**Table of minimum direct gaps for crystals of three elements**

The values below are calculated, not measured. They give the minimum direct gaps of 14 crystals of three elements, from HSE03 runs in the unnamed plane-wave code. Before these calculations, all structures had been relaxed with PBEsol. Note one point about the mean atomic mass. It is taken from the formula, not calculated.

```
crystal               minimum direct gap (eV)  mean atomic mass (u)
BaTiS3 (P6_3/mmc)                         0.2                    56
InCuSe2 (I-42d)                           0.6                    84
AlIn2As3 (Imm2)                           1.0                    80
Mg5Sn2O7 (C2/m)                           1.8                    34
Cu2IBr (P3m1)                             2.0                    83
NaBiS2 (R-3m)                             2.1                    74
ZrSeO (half-Heusler)                      2.2                    62
TiGeO4 (Cmmm)                             2.6                    31
Ce3SnO8 (C2/m)                            3.2                    56
LuNbO4 (P2_1)                             4.1                    55
Zr3HfO8 (Pm-3m)                           4.8                    48
MgSiN2 (Pna2_1)                           5.7                    20
TaAlO4 (C2/m)                             5.8                    45
Sc2InF9 (Cmmm)                            8.0                    31
```

Sc2InF9 has the largest minimum direct gap in the table, 8.0 eV. BaTiS3 has the smallest, 0.2 eV. The minimum direct gap and the mean atomic mass tend to move in opposite ways. A larger minimum direct gap usually comes with a lower mean atomic mass. Among the departures from this tendency is Ce3SnO8. Its minimum direct gap of 3.2 eV exceeds the 1.8 eV of Mg5Sn2O7, whereas its mean atomic mass (56 u) is higher than the 34 u found for Mg5Sn2O7. Compare Cu2IBr with BaTiS3 as well. Their minimum direct gaps are 2.0 eV and 0.2 eV, so the minimum direct gap of Cu2IBr is larger. Their mean atomic masses are 83 u and 56 u. The mean atomic mass of Cu2IBr is thus higher, which again goes against the trend.